Point defects in crystals that contain magnesium: distance to the site's neighbours and change in volume per atom

For 8 point defects in crystals that contain magnesium, the distance to the site's neighbours and change in volume per atom were calculated with PBE in VASP 6.6.1. The values are given below.

| crystal | crystal structure | defect | mean distance to neighbours (Å) | change in volume (%) |
|---|---|---|---|---|
| MgZnO2 | Cm | 25% Al | 1.822 | 0.03 |
| MgZn2O3 | Cmc2_1 | N-doped, cell of 24 atoms | 1.970 | -0.05 |
| Mg2ZnO3 | P-6m2 | Cu-doped, cell of 36 atoms | 2.073 | -0.21 |
| Mg2GeSnO6 | R3 | In-doped, cell of 40 atoms | 2.198 | 0.53 |
| MgGeN2 | R-3m | In-doped, cell of 28 atoms | 2.276 | 4.13 |
| MgZnCdS3 | P3m1 | In-doped, cell of 36 atoms | 2.590 | 1.03 |
| MgZn4Se2S3 | R3m | 11.1% Cl | 2.673 | 2.93 |
| MgAl2C2 | P-3m1 | Ag-doped, cell of 45 atoms | 2.702 | 1.00 |

The largest change in volume per atom in the table is found for In-doped MgGeN2 (4.13 %), the smallest for Cu-doped Mg2ZnO3 (-0.21 %). Where the distance to the site's neighbours is larger, the change in volume per atom is mostly larger too. An exception is Ag-doped MgAl2C2: its distance to the site's neighbours is larger than that of In-doped MgGeN2 (2.702 Å against 2.276 Å), yet its change in volume per atom is smaller (1.00 % against 4.13 %).